The table below lists the gap between filled and empty levels and maximum atomic spin moment of 11 bismuth-doped crystals, all calculated with r2SCAN in VASP. For the structures, we used geometries relaxed with PBE.

| crystal | crystal structure | defect | gap between filled and empty levels (eV) | max. spin moment of an atom (μB) |
|---|---|---|---|---|
| ZrHfSi2O8 | I-4m2 | Bi-doped, cell of 36 atoms | 0.960 | 0.282 |
| GeO2 | P4_12_12 | Bi-doped, cell of 24 atoms | 0.786 | 0.270 |
| Mg2SiGeN4 | Pc | Bi-doped, cell of 32 atoms | 0.533 | 0.239 |
| CdPtF6 | R-3 | Bi-doped, cell of 32 atoms | 0.347 | 0.157 |
| HfO2 | P2_1/c | Bi-doped, cell of 24 atoms | 0.264 | 0.163 |
| ZrHfGe2O8 | I-4 | Bi-doped, cell of 24 atoms | 0.174 | 0.172 |
| Si3Ge3N8 | C2 | Bi-doped, cell of 28 atoms | 0.158 | 0.163 |
| Zr2BrN2Cl | – | Bi-doped, sheet, cell of 24 atoms | 0.120 | 0.100 |
| SiGeSnN4 | Pm | Bi-doped, cell of 28 atoms | 0.000 | 0.174 |
| Ge3N4 | I-43d | Bi-doped, cell of 28 atoms | 0.000 | 0.144 |
| Zr2SiGeO8 | I-4 | Bi-doped, cell of 24 atoms | 0.000 | 0.133 |

A larger maximum atomic spin moment tends to go with a larger gap between filled and empty levels, although not in every case. Comparing Bi-doped SiGeSnN4 and Bi-doped CdPtF6 shows an exception. The maximum atomic spin moment is larger for Bi-doped SiGeSnN4 (0.174 μB) than for Bi-doped CdPtF6 (0.157 μB). The gap between filled and empty levels, however, is smaller for Bi-doped SiGeSnN4 (0.000 eV) than for Bi-doped CdPtF6 (0.347 eV). Likewise, Bi-doped Ge3N4 and Bi-doped Zr2BrN2Cl do not follow the trend. The maximum atomic spin moment of Bi-doped Ge3N4 is larger, at 0.144 μB against 0.100 μB for Bi-doped Zr2BrN2Cl, yet the gap between filled and empty levels of Bi-doped Ge3N4, 0.000 eV, is smaller than that of Bi-doped Zr2BrN2Cl, 0.120 eV.